What you see in the table are the outward shift of the neighbours and defect formation energy of 11 point defects in crystals that contain germanium, calculated with MACE-MPA-0 using MACE 0.3.16.

| crystal | crystal structure | defect | mean outward shift of neighbours (Å) | defect formation energy (eV) |
|---|---|---|---|---|
| Hf3GeO8 | P-4m2 | Hf vacancy (site 2 of 2), cell of 23 atoms | −0.031 | 16.2 |
| Si9Ge3N16 | P1 | N vacancy (site 14 of 16), cell of 27 atoms | −0.070 | 4.7 |
| Si9Ge | I-4m2 | Ge vacancy, cell of 49 atoms | −0.323 | 2.5 |
| Ge7Sn | Pmn2_1 | Ge vacancy (site 6 of 7), cell of 31 atoms | −0.242 | 2.0 |
| W3Si4Ge2 | Fmm2 | Si vacancy (next to 4 Ge, 1 Si and 5 W), cell of 26 atoms | −0.027 | 1.4 |
| GeC | P3m1 | C vacancy (site 3 of 5), cell of 29 atoms | −0.075 | 1.4 |
| V6GaGe | Pm-3 | Ga-on-Ge antisite, cell of 32 atoms | 0.000 | 0.5 |
| Si9GeC2 | Pm | Si-on-C antisite (site 1 of 2), cell of 24 atoms | 0.275 | 0.1 |
| GeC7 | P-43m | Ge vacancy, cell of 63 atoms | −0.104 | 0.0 |
| Si4Ge4SnC | Cm | Si-on-Ge antisite (site 2 of 4), cell of 30 atoms | −0.044 | −0.1 |
| Si3GeO8 | P2/m | Si-on-Ge antisite, cell of 48 atoms | −0.076 | −3.1 |

If you scan the outward shift of the neighbours column, the top value belongs to the Si-on-C antisite in Si9GeC2 with 0.275 Å and the bottom value to the Ge vacancy in Si9Ge with −0.323 Å. If you look for a relation between the defect formation energy and the outward shift of the neighbours here, you won't find a clear one. The defects are neutral, and their energies are for atoms exchanged with the pure elements.